Point defects in crystals that contain carbon: density of states near the Fermi level, change in volume per atom and distance to the site's neighbours

Each row is one of 9 point defects in crystals that contain carbon. The columns hold density of states near the Fermi level, change in volume per atom and distance to the site's neighbours. The values come from LDA calculations run in CP2K.

| crystal | crystal structure | defect | DOS within 0.4 eV of the Fermi level (states/eV per atom) | change in volume (%) | mean distance to neighbours (Å) |
|---|---|---|---|---|---|
| Si5C | P-6m2 | 3.33% B | 0.12 | −3.0 | 1.66 |
| Si4Ge3C | R3m | P-doped, cell of 32 atoms | 0.12 | −0.4 | 1.83 |
| B13C2 | R-3m | 1.92% N | 0.14 | −0.8 | 1.76 |
| Si4GeC3 | Pmm2 | 16.7% N | 0.15 | 0.2 | 1.96 |
| SiGePbC | P3m1 | 11.1% Sb | 0.15 | 2.0 | 2.51 |
| ZrTiCN | R3m | 25% Sn | 0.30 | 3.5 | 2.23 |
| Zr2Al4C5 | R-3m | 25% Cd | 0.32 | 6.2 | 2.31 |
| V2AlC | P6_3/mmc | 12.5% Zn | 0.53 | −0.1 | 2.77 |
| Sc2C | CdI2 type | N-doped, cell of 27 atoms | 0.84 | −1.3 | 2.21 |

ZrTiCN with 25% Sn and N-doped Sc2C are close in distance to the site's neighbours (2.23 Å and 2.21 Å). They are far apart in density of states near the Fermi level (0.30 states/eV per atom and 0.84 states/eV per atom). Crystals with a larger distance to the site's neighbours mostly have a higher density of states near the Fermi level as well. Compare SiGePbC with 11.1% Sb with N-doped Sc2C. The distance to the site's neighbours of SiGePbC with 11.1% Sb, 2.51 Å, is larger than the 2.21 Å of N-doped Sc2C. The density of states near the Fermi level of SiGePbC with 11.1% Sb, 0.15 states/eV per atom, is lower than the 0.84 states/eV per atom of N-doped Sc2C. This goes against the tendency.